# Calculated density of states near the Fermi level and distance to the site's neighbours of point defects in crystals that contain nitrogen

For each of the 17 point defects in crystals that contain nitrogen below, the density of states near the Fermi level and distance to the site's neighbours were calculated with PBEsol, using Quantum ESPRESSO 7.5.

| crystal | crystal structure | defect | DOS within 0.4 eV of the Fermi level (states/eV per atom) | mean distance to neighbours (Å) |
|---|---|---|---|---|
| Zr4Al2CN | P-3m1 | Ta-doped, cell of 32 atoms | 0.39 | 2.17 |
| Hf4NbN5 | R-3m | 8.33% Ta | 0.30 | 2.24 |
| Ca2N | R-3m | 25% C | 0.40 | 2.45 |
| ZrHf4N5 | I4/m | 20% Cl | 0.34 | 2.49 |
| NbN | WC type | 5.56% Zn | 0.24 | 2.30 |
| Ga2AsN | R3m | C-doped, cell of 28 atoms | 0.13 | 2.05 |
| HfTi4N5 | I4/m | 25% Zr | 0.42 | 2.18 |
| Nb2Mo2CN3 | P3m1 | 25% V | 0.45 | 2.11 |
| Ti2N | P4_2/mnm | O-doped, cell of 24 atoms | 0.50 | 2.07 |
| TiWN | P3m1 | Ta-doped, cell of 27 atoms | 0.43 | 2.12 |
| Zr2TiN3 | P-3m1 | 16.7% F | 0.44 | 2.50 |
| Zr3Hf2N5 | R-3m | 6.67% O | 0.32 | 2.34 |
| HfN | rock salt | C-doped, cell of 32 atoms | 0.29 | 2.24 |
| YSc6N7 | R-3m | 4.76% O | 0.07 | 2.29 |
| ScN | rock salt | Ta-doped, cell of 32 atoms | 0.11 | 2.15 |
| HfAlN | Pmn2_1 | 12.5% C | 0.20 | 2.00 |
| TaW2MoN4 | P-3m1 | Bi-doped, cell of 32 atoms | 0.43 | 2.47 |

Within this set, the density of states near the Fermi level and the distance to the site's neighbours vary largely independently of each other.